Calculated formation energy, volume per atom and density of crystals of three elements

Using VASP at the PBEsol+SOC level, I obtained the formation energy, volume per atom and density for 11 crystals of three elements, as tabulated below. The column of mean atomic masses reflects only the composition given by each formula, not the calculations.

```
crystal       structure  formation energy (eV/atom)  volume per atom (Å³)  mean atomic mass (u)  density (g/cm³)
ZrHfN2           P4/mmm                      -1.963                  11.6                  74.4             10.7
YIr2Si2          I4/mmm                      -1.113                  16.2                 105.9             10.9
YPd2Si2          I4/mmm                      -1.014                  16.6                  71.6              7.1
ScAuSn     half-Heusler                      -0.842                  22.0                 120.2              9.1
Sc3InC            Pm-3m                      -0.728                  18.3                  52.3              4.8
Mg4As2S           P-6m2                      -0.635                  26.0                  39.9              2.5
Ti3InC            Pm-3m                      -0.627                  14.8                  54.1              6.1
Mg4As2Se          P-6m2                      -0.578                  27.1                  46.6              2.9
HfNbC2            P-6m2                      -0.173                  12.1                  73.9             10.1
Si4Ge3Sn3          Imm2                       0.108                  25.0                  68.6              4.6
Mg3InC            Pm-3m                       0.124                  17.7                  39.9              3.8
```

A higher density mostly goes along with a smaller volume per atom in this set. An exception: YIr2Si2 has a higher density than HfNbC2 (10.9 g/cm³ against 10.1 g/cm³), yet its volume per atom of 16.2 Å³ is larger than the 12.1 Å³ of HfNbC2. I find YIr2Si2 denser than HfNbC2 despite its larger volume per atom. The reason is the mean atomic mass, 105.9 u for YIr2Si2 against 73.9 u for HfNbC2, since density is that mass divided by the volume per atom. Likewise, the density of ScAuSn (9.1 g/cm³) is higher than that of Ti3InC (6.1 g/cm³), while the volume per atom of ScAuSn (22.0 Å³) is larger than that of Ti3InC (14.8 Å³). Density is the mean atomic mass divided by the volume per atom. Thus ScAuSn, with a mean atomic mass of 120.2 u against 54.1 u for Ti3InC, ends up denser although it has the larger volume per atom. Among the crystals, 3 contain magnesium. Their mean volume per atom is 23.6 Å³, compared with 17.1 Å³ for the others. At the upper end of the volume per atom values lies Mg4As2Se with 27.1 Å³. At the lower end lies ZrHfN2 with 11.6 Å³.